Density and band gap of crystals of space group I4_1md that contain oxygen

Each row holds one of 12 crystals of space group I4_1md that contain oxygen, with its density and band gap as calculated by PBE in VASP 6.6.1.

| crystal | density (g/cm³) | band gap (eV) |
|---|---|---|
| ZrHfO4 | 7.168 | 3.7 |
| ZrTiO4 | 4.733 | 2.3 |
| HfSiO4 | 7.191 | 3.2 |
| VCrO4 | 4.656 | 0.0 |
| HfSnO4 | 7.876 | 2.1 |
| MoO2 | 6.295 | 0.0 |
| GePbO4 | 7.742 | 0.0 |
| HfGeO4 | 7.715 | 1.8 |
| ScTaO4 | 6.591 | 3.2 |
| TiSiO4 | 4.143 | 1.6 |
| TaVO4 | 7.287 | 0.0 |
| TiSnO4 | 5.466 | 1.7 |

We see no clear link between the band gap and the density across this table.